The net spin moment per atom, mean nearest-neighbour distance and density below were calculated for 13 crystals that contain tin with PBEsol, using VASP. The mean atomic mass is not a calculated result but follows from the formula.

| crystal | net moment per atom (μB) | mean nearest-neighbour distance (Å) | mean atomic mass (u) | density (g/cm³) |
|---|---|---|---|---|
| Co3CuAg2Sn2 (Pmm2) | 0.41 | 2.658 | 87 | 9.938 |
| RuSnPb2O6 (P4/mmm) | 0.11 | 2.150 | 73 | 9.447 |
| CdCu2SnO4 (P-3m1) | 0.08 | 1.900 | 53 | 6.056 |
| HfGa2Cu2SnO8 (Imm2) | 0.03 | 2.003 | 49 | 7.116 |
| InCuSn2O6 (Pmm2) | 0.02 | 2.006 | 51 | 6.120 |
| Fe6Si3GeSn2 (P-6m2) | 0.52 | 2.390 | 61 | 7.246 |
| Fe9PtSn2 (Cmmm) | 1.76 | 2.588 | 78 | 10.078 |
| MnCo3Sn3Pb (R3) | 0.34 | 2.595 | 99 | 10.278 |
| Ti2Sn2Pb3C3 (P3m1) | 0.24 | 2.324 | 99 | 8.073 |
| CoCu2Sn (Heusler) | 0.20 | 2.583 | 76 | 9.533 |
| Fe6SiGe2Sn3 (P3m1) | 0.67 | 2.468 | 72 | 7.861 |
| MnAu2Sn (Heusler) | 1.04 | 2.856 | 142 | 13.139 |
| Ti2MoSnO8 (Immm) | 0.16 | 1.980 | 37 | 5.484 |

Of all entries, Fe9PtSn2 has the largest net spin moment per atom (1.76 μB) and InCuSn2O6 the smallest net spin moment per atom (0.02 μB). Where the net spin moment per atom is larger, the mean nearest-neighbour distance is usually larger too. Compare Fe6SiGe2Sn3 and MnCo3Sn3Pb: the net spin moment per atom of Fe6SiGe2Sn3 is larger (0.67 μB against 0.34 μB), but its mean nearest-neighbour distance is smaller (2.468 Å against 2.595 Å). Averaged over the 3 crystals that contain iron, the net spin moment per atom is 0.98 μB. For the others it is 0.26 μB.